### Band gap and maximum zone-centre phonon frequency without LO shift of crystals that contain iodine

The table lists the band gap and maximum zone-centre phonon frequency without LO shift of 10 crystals that contain iodine. All values were calculated with PBE+D3(BJ) in GPAW.

```
crystal         band gap (eV)  max. phonon at Γ, no LO shift (cm⁻¹)
ZnCdAsI (R3m)           0.000                                 257.5
NbPI (P-6m2)            0.000                                 298.1
Cd2AsI (R3m)            0.000                                 208.5
Zn2SbI (P3m1)           0.000                                 208.2
Zn2AsI (P3m1)           0.326                                 261.7
Zn2PI (P3m1)            0.816                                 353.2
TiPbI6 (R3)             0.847                                 185.5
Mg2PI (R3m)             1.166                                 412.7
AuI (P4_2/ncm)          1.255                                 201.0
ZrPI (P3m1)             1.392                                 320.3
```

Sorting these crystals by maximum zone-centre phonon frequency without LO shift gives no clear pattern in the band gap. In the series Zn2PI 0.816 eV, Zn2AsI 0.326 eV, Zn2SbI 0.000 eV, one element is replaced by the next one down its group. The band gap decreases with each step. Of the crystals in the table, 3 contain arsenic. For these, the band gap averages 0.109 eV. For the rest, it averages 0.782 eV.

Measured band gaps are usually larger than those from PBE+D3(BJ).